**Crystals of space group Cmcm: band gaps**

Let's look at 12 crystals of space group Cmcm. We use GPAW 26.7.0 with LDA to calculate their band gaps, and the table sums them up. The structures we start from come out of an earlier relaxation with rev-vdW-DF2, not with the method used here. We don't compute the mean atomic mass. It follows directly from the chemical formula.

| crystal | band gap (eV) | mean atomic mass (u) |
|---|---|---|
| Ti2TeSeC | 0.00 | 62.9 |
| Ge2SbTe2I3 | 0.00 | 112.9 |
| CdSe | 0.00 | 95.7 |
| CoPbH3 | 0.00 | 53.8 |
| SnS | 0.25 | 75.4 |
| GeTe | 0.37 | 100.1 |
| Ge2SbS2I3 | 0.60 | 89.0 |
| PbS | 0.93 | 119.6 |
| AgBiSCl2 | 0.94 | 84.0 |
| InBr | 1.00 | 97.4 |
| Sn3SO6 | 2.41 | 48.4 |
| Pb3SO6 | 2.60 | 75.0 |

Sorting by mean atomic mass doesn't sort the crystals by band gap in any clear way. If we split the table, the 6 crystals that contain sulfur average 1.29 eV in band gap, while the rest average 0.23 eV.